## Band gap and effective electron mass: calculated values for crystals that contain indium

This table gives calculated values of the band gap and effective electron mass for 10 crystals that contain indium, obtained with PBE in SIESTA. The structures used here come from an earlier relaxation with LDA. The mean atomic mass follows from the formula of each crystal and therefore does not depend on the calculations.

\begin{tabular}{lrrrr}
\hline
crystal & structure & mean atomic mass (u) & band gap (eV) & electron mass (mₑ) \\
\hline
AlIn4As2P3 & R3m & 72.9 & 0.76 & 0.1 \\
Y3In5N8 & Cmm2 & 59.6 & 1.23 & 0.2 \\
YScInN3 & C2/m & 48.5 & 0.96 & 0.3 \\
ScInCdO4 & R3m & 48.0 & 1.42 & 0.3 \\
Ga2In2N3F3 & R3 & 46.8 & 0.94 & 0.2 \\
ScGaInN3 & C2/m & 45.3 & 1.51 & 0.2 \\
YSc3InN5 & Cm & 40.9 & 0.69 & 0.4 \\
ScAlInN3 & P3m1 & 38.1 & 1.68 & 0.5 \\
ScAl2InN4 & P3m1 & 33.7 & 1.77 & 0.3 \\
In2Si3O9 & P6\_3/mcm & 32.7 & 2.36 & 0.4 \\
\hline
\end{tabular}

Of the crystals listed, In2Si3O9 has the largest band gap, 2.36 eV, and YSc3InN5 has the smallest, 0.69 eV. In most of the table, where the mean atomic mass is higher, the band gap is smaller. The tendency does not hold for Y3In5N8 and YSc3InN5. The mean atomic mass of Y3In5N8, 59.6 u, is higher than that of YSc3InN5, 40.9 u, but its band gap, 1.23 eV, is larger than the 0.69 eV of YSc3InN5. The 3 crystals that contain yttrium have a mean band gap of 0.96 eV. For the others the mean is 1.49 eV.